In the table that follows, 9 crystals of space group R-3c that contain oxygen are listed together with their effective hole mass, effective electron mass and lattice parameter c. These values were not measured but calculated, with LDA in VASP 6.6.1.

```
crystal    hole mass (mₑ)  electron mass (mₑ)  c (Å)
NbCuO3              2.458                 0.5  14.18
LuYO3               0.758                 0.5  13.84
Ba3W2O9             3.284                 2.5  13.69
LaScO3              0.810                 1.1  13.59
W2Pb3O9             0.813                 1.6  13.51
Sr3Te2O9            1.349                 0.4  13.42
Ga2O3               1.354                 0.2  13.33
Sr3Mo2O9            2.686                 3.2  13.19
Ba3NaBiO6           1.961                 0.5  12.01
```

Between the lattice parameter c and the effective hole mass, no clear relation could be made out for these crystals. Among the crystals of the table, NbCuO3 had the largest lattice parameter c, at 14.18 Å, and Ba3NaBiO6 the smallest, at 12.01 Å.